The table lists the distance to the site's neighbours and change in volume per atom of 10 point defects in crystals that contain selenium, calculated with PBEsol in VASP 6.6.1.

```
crystal     crystal structure                      defect  mean distance to neighbours (Å)  change in volume (%)
Pb3TeSeS                 P3m1  Ga-doped, cell of 24 atoms                           2.8456                -2.033
Pb2SeS                   C2/m                    6.25% Al                           2.5858                -1.846
Cd4Te3Se                  R3m  Ag-doped, cell of 32 atoms                           2.6765                -0.889
ZnSnSe2                    Pm  Sb-doped, cell of 32 atoms                           3.2534                -0.755
TeSe5                      P1                      20% Sb                           2.8244                -0.679
Mg3Se2S                 P-3m1                    16.7% Al                           2.6609                -0.274
Na2Ag2TeSe               P4mm  As-doped, cell of 24 atoms                           2.9060                -0.083
ReSeS                   F-43m  As-doped, cell of 24 atoms                           2.4622                 0.406
AgBiSe2                  R-3m                    12.5% Sb                           2.9357                 1.408
InAgSeS                   R3m  Bi-doped, cell of 28 atoms                           2.9206                 2.942
```

Sb-doped ZnSnSe2 has the largest distance to the site's neighbours in the table (3.2534 Å). The smallest distance to the site's neighbours is found for As-doped ReSeS (2.4622 Å). Knowing the distance to the site's neighbours of a crystal in this table does not allow a useful estimate of its change in volume per atom. Averaged over the 5 crystals that contain sulfur, the distance to the site's neighbours is 2.6950 Å, compared with 2.9192 Å for the rest.